Calculated Drude plasma energy and elastic constant C12 for crystals of space group I4/mmm

The Drude plasma energy and elastic constant C12 given here for 16 crystals of space group I4/mmm were obtained by calculation, using PBEsol as implemented in the unnamed plane-wave code.

| crystal | Drude plasma energy (eV) | C12 (GPa) |
|---|---|---|
| HfTi2CN2 | 6.23 | 173 |
| Zr2HfN3 | 8.02 | 227 |
| Cu2Ir | 6.54 | 176 |
| RbS2 | 2.82 | 22 |
| Ta2NbC3 | 6.99 | 259 |
| WSi2 | 2.77 | 125 |
| Ta2CuRh | 6.10 | 241 |
| ZrCu2Si2 | 3.11 | 106 |
| V2In | 4.07 | 117 |
| Zr2HfCN2 | 6.80 | 183 |
| Ti3Pd2 | 3.71 | 134 |
| Zr3CN2 | 6.51 | 188 |
| TiH2 | 3.18 | 112 |
| InPd3 | 5.68 | 130 |
| CuPd3 | 5.04 | 184 |
| TaPd2 | 4.22 | 259 |

Of all crystals in the table, Zr2HfN3 has the highest Drude plasma energy (8.02 eV) and WSi2 the lowest (2.77 eV). Looking at the Drude plasma energy and the elastic constant C12 side by side, the two tend to rise together.

Not every pair follows the trend. Cu2Ir, whose Drude plasma energy is higher than that of TaPd2 (6.54 eV versus 4.22 eV), has an elastic constant C12 of 176 GPa, which is lower than the 259 GPa found for TaPd2. The mean Drude plasma energy is 6.89 eV for the 4 crystals that contain nitrogen and 4.52 eV for all the others. With a Drude plasma energy of 2.82 eV for RbS2 and 2.77 eV for WSi2, the two are close in this respect. Their elastic constant C12, however, differs clearly, at 22 GPa against 125 GPa.